# Minimum direct gaps of crystals that contain carbon

For 6 crystals that contain carbon, the table reports the minimum direct gaps, computed at the optB86b-vdW level in VASP. All calculations start from structures previously relaxed with HSE06+D3. Unlike the other columns, the mean atomic mass is obtained from the formula alone.

```
crystal            minimum direct gap (eV)  mean atomic mass (u)
CF4 (C2/c)                             9.4                    18
Se2C (P4_2/mnm)                        2.4                    57
H7C11N (P2_1/c)                        2.2                     8
H2C9S2N2Cl2 (P-1)                      1.4                    16
H3C4S2NO (P-1)                         1.3                    13
H2C7S6 (P-1)                           1.2                    19
```

- The values of the mean atomic mass and of the minimum direct gap appear unrelated across these crystals.
- Of the crystals listed, CF4 has the largest minimum direct gap (9.4 eV) and H2C7S6 the smallest (1.2 eV).
- For the 3 crystals that contain sulfur, the minimum direct gap averages 1.3 eV. The other crystals average 4.7 eV.